Table of band gaps for crystals of space group R32 that contain oxygen

Listed are 8 crystals of space group R32 that contain oxygen with their band gaps, as calculated in VASP with HSE06. Before these calculations, the structures had been relaxed with PBE. The mean atomic mass was not calculated but followed from the formula.

```json
[
  {"crystal": "PbTiO3", "band gap (eV)": 1.42, "mean atomic mass (u)": 60.61},
  {"crystal": "CeIn2PbO6", "band gap (eV)": 1.66, "mean atomic mass (u)": 67.30},
  {"crystal": "LaLu2SbO6", "band gap (eV)": 1.83, "mean atomic mass (u)": 70.66},
  {"crystal": "GaInO3", "band gap (eV)": 3.02, "mean atomic mass (u)": 46.51},
  {"crystal": "AlInO3", "band gap (eV)": 3.98, "mean atomic mass (u)": 37.96},
  {"crystal": "BaSc2HfO6", "band gap (eV)": 4.19, "mean atomic mass (u)": 50.17},
  {"crystal": "ScGa3B4O12", "band gap (eV)": 5.60, "mean atomic mass (u)": 24.47},
  {"crystal": "ScAlO3", "band gap (eV)": 6.32, "mean atomic mass (u)": 23.99}
]
```

The largest band gap was found for ScAlO3, at 6.32 eV. The smallest band gap was that of PbTiO3, at 1.42 eV. On the whole, a higher mean atomic mass went with a smaller band gap in this table.

LaLu2SbO6 and PbTiO3 did not fit the tendency. LaLu2SbO6 had the higher mean atomic mass, 70.66 u against 60.61 u, and still the larger band gap, 1.83 eV against 1.42 eV. Of the crystals listed, 3 contain scandium. Their mean band gap was 5.37 eV, that of the others 2.38 eV.